For this exercise we took 7 films with (11-20) faces and calculated their band gap and mean nearest-neighbour distance with PBE, using VASP 6.6.1. The results are in the table.

```
crystal        crystal structure                    film  band gap (eV)  mean nearest-neighbour distance (Å)
AlBPN(11-20)                P3m1                   4.8 Å           1.44                               1.6887
KGdSeO(11-20)                R3m                   7.7 Å           1.93                               2.4543
CdSnP2(11-20)                R3m                   8.5 Å           0.56                               2.5036
TiCuSb(11-20)           P6_3/mmc                   9.0 Å           0.00                               2.6775
Ag3Au2(11-20)                  –  7 Å, Au at the surface           0.00                               2.8046
MgPb(11-20)                 R-3m                   3.6 Å           0.00                               2.9287
TlBi2(11-20)              P6/mmm                   5.8 Å           0.00                               3.2168
```

When we sorted the crystals by mean nearest-neighbour distance, the band gap mostly went the other way: where the mean nearest-neighbour distance was larger, the band gap was usually smaller. Not all crystals followed this. Compared with AlBPN(11-20), KGdSeO(11-20) had a larger mean nearest-neighbour distance, 2.4543 Å against 1.6887 Å, and still a larger band gap, 1.93 eV against 1.44 eV. Looking down the mean nearest-neighbour distance column, we found the largest value for TlBi2(11-20) (3.2168 Å) and the smallest for AlBPN(11-20) (1.6887 Å).